### Calculated mean nearest-neighbour distances for crystals of space group P4/mmm

VASP 6.6.1 was used to calculate the mean nearest-neighbour distances of 10 crystals of space group P4/mmm with PBE, and the results were entered in the table. The mean atomic mass was not a calculated result. It followed directly from the chemical formula.

```json
[
  {"crystal": "LuYAl2O6", "mean nearest-neighbour distance (Å)": 1.9963, "mean atomic mass (u)": 41.4},
  {"crystal": "V8CN", "mean nearest-neighbour distance (Å)": 2.1324, "mean atomic mass (u)": 43.4},
  {"crystal": "VRuN2", "mean nearest-neighbour distance (Å)": 2.1079, "mean atomic mass (u)": 45.0},
  {"crystal": "SrCaSn2O6", "mean nearest-neighbour distance (Å)": 2.2074, "mean atomic mass (u)": 46.1},
  {"crystal": "TiRuSi2", "mean nearest-neighbour distance (Å)": 2.6567, "mean atomic mass (u)": 51.3},
  {"crystal": "Fe3Co2Pd", "mean nearest-neighbour distance (Å)": 2.4916, "mean atomic mass (u)": 65.3},
  {"crystal": "LaPb2BiO6", "mean nearest-neighbour distance (Å)": 2.3614, "mean atomic mass (u)": 85.8},
  {"crystal": "WTeO2", "mean nearest-neighbour distance (Å)": 2.1187, "mean atomic mass (u)": 85.9},
  {"crystal": "La2CuSi", "mean nearest-neighbour distance (Å)": 3.1837, "mean atomic mass (u)": 92.4},
  {"crystal": "Ta3Mo", "mean nearest-neighbour distance (Å)": 2.8360, "mean atomic mass (u)": 159.7}
]
```

The table showed a tendency for crystals of higher mean atomic mass to have a larger mean nearest-neighbour distance. An exception was WTeO2: its mean atomic mass of 85.9 u was higher than the 51.3 u of TiRuSi2, yet its mean nearest-neighbour distance, 2.1187 Å, was smaller than that of TiRuSi2, 2.6567 Å. The largest mean nearest-neighbour distance was calculated for La2CuSi, at 3.1837 Å, and the smallest mean nearest-neighbour distance for LuYAl2O6, at 1.9963 Å.